# Elastic constant C13, volume per atom and elastic constant C11 computed for crystals of space group R-3m

This table contains calculated values of elastic constant C13, volume per atom and elastic constant C11 for 16 crystals of space group R-3m. The calculations used PET-OMat-S and were carried out in UPET 0.3.1.

| crystal | C13 (GPa) | volume per atom (Å³) | C11 (GPa) |
|---|---|---|---|
| Li3Ni3RuO8 | 38 | 9.90 | 205.71 |
| Ni6Pt | 121 | 11.72 | 361.61 |
| Zn2Cu5 | 85 | 12.48 | 186.56 |
| LiTaN2 | 50 | 12.66 | 354.89 |
| W2SiC | 222 | 13.07 | 288.81 |
| Ru3W2 | 180 | 14.84 | 429.31 |
| Co3Pd3Sn2 | 100 | 15.04 | 184.61 |
| TiPtSi4 | 84 | 16.20 | 164.28 |
| Nb2W3Mo3 | 193 | 16.47 | 376.60 |
| TiNbAl2 | 63 | 17.19 | 157.50 |
| TiAl4Co | 85 | 17.37 | 69.84 |
| HfVGe2 | 125 | 17.78 | 175.12 |
| Nb4W3 | 151 | 17.85 | 262.13 |
| VAgTe2 | 52 | 24.20 | 57.25 |
| AuBiSe2 | 52 | 24.70 | 77.71 |
| SrHfSb2 | 43 | 30.24 | 84.13 |

Elastic constant C11 and volume per atom tend to move in opposite directions in this table. The tendency does not hold for Nb2W3Mo3 compared with Zn2Cu5. Although the elastic constant C11 of Nb2W3Mo3 is higher (376.60 GPa against 186.56 GPa), its volume per atom, 16.47 Å³, is larger than the 12.48 Å³ of Zn2Cu5. Volume per atom ranges from 9.90 Å³ for Li3Ni3RuO8 to 30.24 Å³ for SrHfSb2.